The table below lists the defect formation energy and maximum shift of a host atom of 13 hydrogen interstitials. All values were calculated with MACE-MPA-0 in MACE.

| crystal | crystal structure | defect | defect formation energy (eV) | max. shift of a host atom (Å) |
|---|---|---|---|---|
| AlP | I-4m2 | H interstitial, −2% biaxial strain in the (001) plane, cell of 33 atoms | 1.593 | 0.802 |
| Mg2MnB6 | C2/m | H interstitial, cell of 28 atoms | 0.993 | 0.078 |
| SiGe | zinc blende | H interstitial, cell of 55 atoms | 0.955 | 0.534 |
| HfB2 | P6/mmm | H interstitial, cell of 25 atoms | 0.927 | 0.070 |
| VGe3 | Pm-3n | H interstitial, cell of 33 atoms | 0.848 | 0.348 |
| CrB | Cmcm | H interstitial, cell of 25 atoms | 0.748 | 0.037 |
| Si5GeSn2 | Pmm2 | H interstitial, cell of 33 atoms | 0.668 | 0.598 |
| Fe2B | I4/mcm | H interstitial, cell of 25 atoms | 0.589 | 0.078 |
| LaSb | rock salt | H interstitial, cell of 33 atoms | 0.469 | 0.181 |
| TiO2 | I4_1/amd | H interstitial, cell of 31 atoms | 0.124 | 0.315 |
| Rb | bcc | H interstitial, cell of 33 atoms | -0.046 | 0.299 |
| Si3Ge3N8 | R3 | H interstitial, cell of 29 atoms | -0.081 | 0.181 |
| Sn4S5 | I4/m | H interstitial, cell of 37 atoms | -0.290 | 0.174 |

The largest maximum shift of a host atom in the table belongs to the H interstitial in AlP, at 0.802 Å. At the other end, the H interstitial in CrB has the smallest maximum shift of a host atom, at 0.037 Å. Within this table, the defect formation energy and the maximum shift of a host atom look unrelated. A mean maximum shift of a host atom of 0.066 Å is found for the 4 crystals that contain boron, against 0.381 Å for the remaining ones.

The defects are neutral, and their energies are for atoms exchanged with the pure elements.